For 17 crystals of space group R-3, the following table gives the Debye temperature, effective electron mass and elastic constant C33. All values were calculated with PBEsol, using the unnamed code.

```
crystal     elastic Debye temperature (K)  electron mass (mₑ)  C33 (GPa)
RbPF6                                 195               0.585         34
MgHfSe3                               249               0.786        102
GaInS3                                305               0.073        134
SnPb3O6                               312               1.806        157
GaInF6                                349               0.501         88
Lu2CdSiO6                             378               0.383        203
MgHfF6                                388               0.611         91
MgGeS3                                394               0.473        119
Lu3GaO6                               395               0.395        218
Lu6AlGaO12                            411               0.433        226
TaNbAg2O6                             424               0.449        267
Lu3AlO6                               427               0.389        228
La2ZnSiO6                             427               1.552        328
Li2TaNbO6                             609               0.611        283
Mg6TeSeO12                            629               0.483        212
Al3InO6                               722               0.364        303
TeSO6                                 770               0.513        357
```

Knowing the effective electron mass of a crystal in this table tells us little about its Debye temperature.